## Calculated values of lattice parameter b, lattice parameter c and linear thermal expansion coefficient at 300 K for crystals of space group Pnnm

Using Quantum ESPRESSO, we computed the lattice parameter b, lattice parameter c and linear thermal expansion coefficient at 300 K of 11 crystals of space group Pnnm at the PBEsol level. The results are listed in the table.

| crystal | b (Å) | c (Å) | linear thermal expansion at 300 K (×10⁻⁶/K) |
|---|---|---|---|
| CaCl2 | 6.38 | 4.1299 | 22.95 |
| CuS2 | 5.74 | 3.5437 | 13.17 |
| FeTe2 | 6.19 | 3.8511 | 9.04 |
| RuSe2 | 5.93 | 3.7444 | 6.96 |
| RuTe2 | 6.41 | 4.0312 | 6.90 |
| RuAs2 | 6.18 | 2.9697 | 6.27 |
| OsS2 | 5.62 | 3.6082 | 5.77 |
| OsAs2 | 6.20 | 3.0117 | 5.71 |
| FeP2 | 5.58 | 2.6846 | 5.51 |
| RuP2 | 5.87 | 2.8611 | 4.76 |
| OsP2 | 5.89 | 2.9098 | 4.36 |

- The linear thermal expansion coefficient at 300 K ranges from 4.36 ×10⁻⁶/K for OsP2 to 22.95 ×10⁻⁶/K for CaCl2.
- A larger lattice parameter c is, for most of the crystals, accompanied by a larger linear thermal expansion coefficient at 300 K.
- Comparing RuTe2 and CuS2 shows a deviation from this behaviour, since RuTe2 combines a larger lattice parameter c (4.0312 Å against 3.5437 Å) with a linear thermal expansion coefficient at 300 K that is smaller (6.90 ×10⁻⁶/K against 13.17 ×10⁻⁶/K).
- The same kind of exception also holds for OsP2 and FeP2, where the lattice parameter c of OsP2 (2.9098 Å) is larger than that of FeP2 (2.6846 Å), although the linear thermal expansion coefficient at 300 K of OsP2 (4.36 ×10⁻⁶/K) is smaller than the 5.51 ×10⁻⁶/K of FeP2.
- For the 3 crystals that contain phosphorus, we obtain a mean linear thermal expansion coefficient at 300 K of 4.88 ×10⁻⁶/K, while the rest average 9.60 ×10⁻⁶/K.